The Poisson's ratio, Debye temperature and density of crystals of three elements, as calculated

Below are the Poisson's ratio, Debye temperature and density of 11 crystals of three elements, all calculated with CHGNet 0.3.0 in the chgnet package.

```
crystal,Poisson's ratio,elastic Debye temperature (K),density (g/cm³)
TaSO (Cmmm),0.3924,281,8.22
Lu2Si2O7 (C2/m),0.3253,437,6.16
Hf4CN3 (Pm-3m),0.3829,326,13.42
GaInAs2 (P3m1),0.4717,78,5.21
Al2BAs3 (P3m1),0.4098,216,4.04
ScNiBi (half-Heusler),0.4290,156,8.44
BaRuO3 (cubic perovskite),0.3586,396,7.11
CsGeI3 (cubic perovskite),0.4050,91,4.47
VWO5 (Pmn2_1),0.3684,345,5.55
GeSnO4 (Cmmm),0.3336,487,6.33
CdCO3 (R-3c),0.3755,315,4.73
```

Looking at Debye temperature, GeSnO4 comes out highest at 487 K and GaInAs2 lowest at 78 K. On the whole, the Debye temperature falls as the Poisson's ratio rises in this table. Hf4CN3 and CdCO3 go the other way. The Poisson's ratio is 0.3829 for Hf4CN3 and 0.3755 for CdCO3, so higher for Hf4CN3, but the Debye temperature of Hf4CN3 is higher, 326 K against 315 K.